Density and lattice parameter a computed for crystals of space group P-3m1 that contain phosphorus

For this table I ran Quantum ESPRESSO with rev-vdW-DF2 on 8 crystals of space group P-3m1 that contain phosphorus and took their density and lattice parameter a from the output. The mean atomic mass is not something I calculated. It follows directly from the formula.

```
crystal    density (g/cm³)  a (Å)  mean atomic mass (u)
PbP                   8.09  3.395                 119.1
Bi4P2Se3              7.71  4.137                 126.1
AlSb2PTe5             6.03  4.222                 104.4
BSbP2                 4.56  3.240                  48.6
GeP                   4.22  3.712                  51.8
AlP2N3                2.91  3.132                  21.8
P                     2.68  3.298                  31.0
SiP                   2.39  3.549                  29.5
```

Of all the crystals here, AlSb2PTe5 has the largest lattice parameter a, 4.222 Å, and AlP2N3 the smallest lattice parameter a, 3.132 Å. There is a loose tendency for crystals with a larger lattice parameter a to have a higher mean atomic mass too. GeP and PbP don't fit the trend. Although GeP has the larger lattice parameter a (3.712 Å versus 3.395 Å), its mean atomic mass is lower: 51.8 u against 119.1 u.